**Band gaps across crystals of space group P3m1 that contain carbon**

For this table we took 8 crystals of space group P3m1 that contain carbon and ran HSEsol calculations in VASP to get their band gaps. The geometries came from an earlier relaxation with PBE. The mean atomic mass column came from the formulas, not from the calculations.

```
crystal,band gap (eV),mean atomic mass (u)
BaHg2TeC,0.0,135.6
BaCd2TeC,0.5,100.4
BaZn2TeC,0.7,81.5
TiSiC2,1.2,25.0
TiSi2C3,1.5,23.3
Si3C5,2.1,18.0
Sc2CS,2.1,33.5
Ti3CO8,4.2,23.6
```

There was a rough trend the other way round: a larger band gap tended to come with a lower mean atomic mass. An exception we marked was Sc2CS. Its band gap of 2.1 eV was larger than the 1.5 eV of TiSi2C3, but its mean atomic mass of 33.5 u came out higher than the 23.3 u of TiSi2C3.

For band gap, the range ran from 0.0 eV for BaHg2TeC up to 4.2 eV for Ti3CO8. Down the group, BaZn2TeC 0.7 eV, BaCd2TeC 0.5 eV, BaHg2TeC 0.0 eV, each step gave a smaller value of band gap than the one before.